# Crystals that contain bismuth compared by density and mean nearest-neighbour distance

For 10 crystals that contain bismuth, the density and mean nearest-neighbour distance below were calculated with PET-OMat-S in UPET. Unlike the other columns, the mean atomic mass comes from the formula, not from the calculations.

<table>
<tr><th>crystal</th><th>structure</th><th>density (g/cm³)</th><th>mean atomic mass (u)</th><th>mean nearest-neighbour distance (Å)</th></tr>
<tr><td>Cs2TlBiBr6</td><td>Fm-3m</td><td>4.3</td><td>115.86</td><td>3.19</td></tr>
<tr><td>Li3BiO4</td><td>I-42m</td><td>4.9</td><td>36.72</td><td>2.00</td></tr>
<tr><td>Ca2NbBiO6</td><td>P4/mmm</td><td>5.2</td><td>47.80</td><td>2.23</td></tr>
<tr><td>NbSi2BiO8</td><td>I-4m2</td><td>5.6</td><td>40.50</td><td>1.75</td></tr>
<tr><td>In4BiSb3</td><td>Cm</td><td>5.7</td><td>129.19</td><td>2.88</td></tr>
<tr><td>Si3Bi5</td><td>Pm-3m</td><td>8.3</td><td>141.14</td><td>3.04</td></tr>
<tr><td>TiBi</td><td>NiAs type</td><td>8.8</td><td>128.42</td><td>2.91</td></tr>
<tr><td>Nb2Ge2BiSb</td><td>P4mm</td><td>9.1</td><td>110.30</td><td>2.80</td></tr>
<tr><td>BiSb</td><td>CsCl type</td><td>9.3</td><td>165.37</td><td>3.38</td></tr>
<tr><td>Al4W4BiSb3</td><td>Imm2</td><td>11.0</td><td>118.13</td><td>2.78</td></tr>
</table>

Crystals with a larger mean nearest-neighbour distance mostly have a higher mean atomic mass. Cs2TlBiBr6 breaks this tendency: its mean nearest-neighbour distance is larger than that of In4BiSb3 (3.19 Å against 2.88 Å), yet its mean atomic mass is lower (115.86 u against 129.19 u). The mean nearest-neighbour distance ranges from 1.75 Å for NbSi2BiO8 to 3.38 Å for BiSb.

Calculations of this kind do not establish that all these crystals can be made, and some are known only on paper.